Films with (100) faces: surface energy, density of states near the Fermi level, mean nearest-neighbour distance and net spin moment per atom

The table lists surface energy, density of states near the Fermi level, mean nearest-neighbour distance and net spin moment per atom for 7 films with (100) faces. All values are calculated with PBEsol in VASP 6.6.1.

| crystal | crystal structure | film | surface energy (J/m²) | DOS within 0.2 eV of the Fermi level (states/eV per atom) | mean nearest-neighbour distance (Å) | net moment per atom (μB) |
|---|---|---|---|---|---|---|
| NaFe2Sb2(100) | I4/mmm | 3.5 Å | 0.8 | 0.49 | 2.58 | 1.000 |
| Mn2FeSn(100) | Ama2 | 4.2 Å | 1.7 | 0.99 | 2.51 | 2.238 |
| Cr2SbAs(100) | Pmn2_1 | 3.6 Å | 0.9 | 0.54 | 2.46 | 1.331 |
| Co3Pd(100) | Imm2 | 6.4 Å | 2.5 | 1.28 | 2.39 | 1.465 |
| LiFeAs(100) | P4/nmm | 7.5 Å | 1.4 | 0.63 | 2.39 | 0.435 |
| TiMnSi2(100) | Pmn2_1 | 5.6 Å | 2.1 | 0.77 | 2.38 | 0.271 |
| TaVO4(100) | Cmmm | 6.6 Å | 0.9 | 0.32 | 1.88 | 0.281 |

On the whole, the larger the net spin moment per atom, the larger the mean nearest-neighbour distance. For Co3Pd(100) the net spin moment per atom is larger than for NaFe2Sb2(100) (1.465 μB, 1.000 μB), but the mean nearest-neighbour distance is smaller (2.39 Å, 2.58 Å). Mn2FeSn(100) has the largest net spin moment per atom (2.238 μB), and TiMnSi2(100) has the smallest net spin moment per atom (0.271 μB).